# Data set of formation energy, density and density of states near the Fermi level for crystals that contain tellurium

The formation energy, density and density of states near the Fermi level given here for 9 crystals that contain tellurium were obtained by calculation, using PBEsol as implemented in the unnamed plane-wave code.

```
crystal    structure  formation energy (eV/atom)  density (g/cm³)  DOS within 0.2 eV of the Fermi level (states/eV per atom)
BaTiTeO2        I4mm                       -2.20              6.2                                                       0.30
SnPbTeO2        I4mm                       -0.91              8.4                                                       0.30
ScZn2Te3H      P-6m2                       -0.48              6.7                                                       0.15
TiNiTe4         P2/m                       -0.38              7.1                                                       0.69
TiSnTe          P3m1                       -0.34              7.1                                                       0.62
In3Te2S       I4/mmm                       -0.31              6.5                                                       0.44
RbAuTe2     P6_3/mmc                       -0.25              6.9                                                       1.02
CuPtTe2       P4/mmm                       -0.07             10.5                                                       0.57
InSbTe4         Cmmm                        0.15              5.9                                                       0.91
```

Of all crystals in the table, RbAuTe2 has the highest density of states near the Fermi level (1.02 states/eV per atom) and ScZn2Te3H the lowest (0.15 states/eV per atom). The density of states near the Fermi level and the formation energy tend to go together in this table: a higher density of states near the Fermi level usually comes with a higher formation energy. Compare TiNiTe4 with In3Te2S. Although TiNiTe4 has the higher density of states near the Fermi level (0.69 states/eV per atom, against 0.44 states/eV per atom for In3Te2S), its formation energy of -0.38 eV/atom is lower than the -0.31 eV/atom of In3Te2S.